The table lists the distance to the site's neighbours and change in volume per atom of 7 point defects in crystals that contain silicon, calculated with MACE-MPA-0 in MACE.

| crystal | crystal structure | defect | mean distance to neighbours (Å) | change in volume (%) |
|---|---|---|---|---|
| Ni4Pt4Si5Ge3 | Pm | Cu-doped, cell of 32 atoms | 2.6115 | 0.5 |
| Si2GeN4 | Cc | Sb-doped, cell of 28 atoms | 2.0423 | 4.9 |
| Al2SiGeO7 | Cm | Sb-doped, cell of 44 atoms | 1.8973 | 2.1 |
| FeSi | P2_13 | 25% P | 2.5134 | -3.1 |
| TiSi | Cmmm | Mn-doped, cell of 32 atoms | 2.6782 | -1.6 |
| SiGeSn2O8 | Cmm2 | Sb-doped, cell of 24 atoms | 2.0417 | 1.1 |
| Si | diamond | Ga-doped, cell of 54 atoms | 2.3874 | 0.4 |

At 4.9 %, the change in volume per atom of Sb-doped Si2GeN4 is the largest in the table. At -3.1 %, that of FeSi with 25% P is the smallest. As a rule, where the change in volume per atom is larger, the distance to the site's neighbours is smaller. Against this tendency, Cu-doped Ni4Pt4Si5Ge3 has a larger change in volume per atom than FeSi with 25% P (0.5 % against -3.1 %) and yet a larger distance to the site's neighbours (2.6115 Å against 2.5134 Å). Averaged over the 4 crystals that contain germanium, the change in volume per atom is 2.2 %, against -1.4 % for the others.